For 16 point defects in crystals that contain nitrogen, the maximum atomic spin moment and maximum gap near the Fermi level were calculated with LDA, using CP2K, and are collected in the table below. These calculations use structures that had already been relaxed with PBE.

| crystal | crystal structure | defect | max. spin moment of an atom (μB) | max. gap near the Fermi level (eV) |
|---|---|---|---|---|
| Ge3N4 | Fd-3m | Al-doped, cell of 28 atoms | 0.099 | 1.92 |
| ScN | rock salt | Sc vacancy, cell of 31 atoms | 0.128 | 0.27 |
| ScAlIn2N4 | P-42m | Hg-doped, cell of 32 atoms | 0.152 | 0.82 |
| Y3In2N5 | R-3m | Pb-doped, cell of 30 atoms | 0.227 | 0.55 |
| TiHgN2 | P3m1 | Si-doped, cell of 36 atoms | 0.269 | 0.56 |
| AlN | I4/mmm | N interstitial, −2% biaxial strain in the (001) plane, cell of 33 atoms | 0.321 | 3.26 |
| AlB2N3 | Cm | N vacancy (next to 2 B), cell of 29 atoms | 0.321 | 0.81 |
| GaN | wurtzite | N interstitial, cell of 37 atoms | 0.418 | 0.78 |
| Si3Ge3N8 | Cc | N vacancy (site 2 of 8), cell of 27 atoms | 0.435 | 1.24 |
| InAlN2 | P3m1 | 6.25% C | 0.484 | 0.52 |
| Al5GaN6 | Cm | C-doped, cell of 36 atoms | 0.539 | 2.90 |
| AlGaIn4N6 | Cm | N interstitial, cell of 37 atoms | 0.540 | 0.44 |
| YSc2Al2InN6 | P1 | 8.33% C | 0.555 | 1.87 |
| Ge3Sn3N8 | P-6 | 6.25% Si | 0.591 | 0.20 |
| Al2GaInN4 | P-42m | In vacancy, cell of 31 atoms | 0.684 | 1.10 |
| YAl2InN4 | P3m1 | In vacancy, cell of 31 atoms | 0.736 | 0.47 |

With 0.736 μB, the maximum atomic spin moment of the In vacancy in YAl2InN4 is the largest in the table. The maximum atomic spin moment of Al-doped Ge3N4, 0.099 μB, is the smallest. No clear connection between the maximum gap near the Fermi level and the maximum atomic spin moment can be read from this table. Averaged over the 4 crystals that contain gallium, the maximum atomic spin moment comes to 0.545 μB, compared with 0.360 μB for the rest.